Calculations with r2SCAN+rVV10 in the unnamed plane-wave code were carried out for 14 crystals of space group P2/m, and the resulting lattice parameter b and volume per atom are collected in the table.

```
crystal    b (Å)  volume per atom (Å³)
GeSnI2Br2   4.22                 34.74
Sc2PBrCl2   4.18                 28.74
TaPtTe4     3.88                 27.65
Nb2O5       3.85                 13.74
TaSnTe4     3.82                 30.81
VSnTe4      3.81                 29.03
ZrSnS4      3.66                 23.15
TaSnSe4     3.66                 25.08
HfSnS4      3.64                 22.92
TiSnS4      3.54                 21.41
Ca4SnPbO8   3.32                 13.27
TiTaNb2C4   3.13                 10.90
TiTaAl2     2.83                 16.69
TiTaAg2     2.82                 16.98
```

The smallest lattice parameter b is obtained for TiTaAg2 (2.82 Å) and the largest lattice parameter b for GeSnI2Br2 (4.22 Å). Lattice parameter b and volume per atom follow each other loosely: the crystals with a larger lattice parameter b are mostly those with a larger volume per atom. A counterexample is given by Nb2O5 and HfSnS4. Although Nb2O5 has the larger lattice parameter b (3.85 Å against 3.64 Å), a smaller volume per atom is obtained for it (13.74 Å³ against 22.92 Å³).